# Calculated values: Fermi velocity, density and bulk modulus of crystals that contain tantalum

In the following table, 6 crystals that contain tantalum are compared by their Fermi velocity, density and bulk modulus, as calculated with PBEsol in the unnamed plane-wave code.

| crystal | structure | mean Fermi velocity (×10⁵ m/s) | density (g/cm³) | bulk modulus (GPa) |
|---|---|---|---|---|
| TiTaSi2 | P-6m2 | 6.58 | 7.825 | 169.8 |
| TiTaMo2 | Heusler | 5.03 | 11.033 | 214.1 |
| ZrTa | CsCl type | 4.37 | 11.544 | 140.7 |
| Ta2SiGe | Pmmm | 7.36 | 12.063 | 184.5 |
| TaWSiC | P3m1 | 3.31 | 12.969 | 263.9 |
| TaWMo2 | F-43m | 7.46 | 14.535 | 273.9 |

Across the table, the density is usually higher where the bulk modulus is higher. Compared with ZrTa, TiTaSi2 has a higher bulk modulus (169.8 GPa versus 140.7 GPa) but a lower density (7.825 g/cm³ versus 11.544 g/cm³), contrary to the general pattern. Among these crystals, TaWMo2 shows the highest density (14.535 g/cm³), while TiTaSi2 shows the lowest (7.825 g/cm³).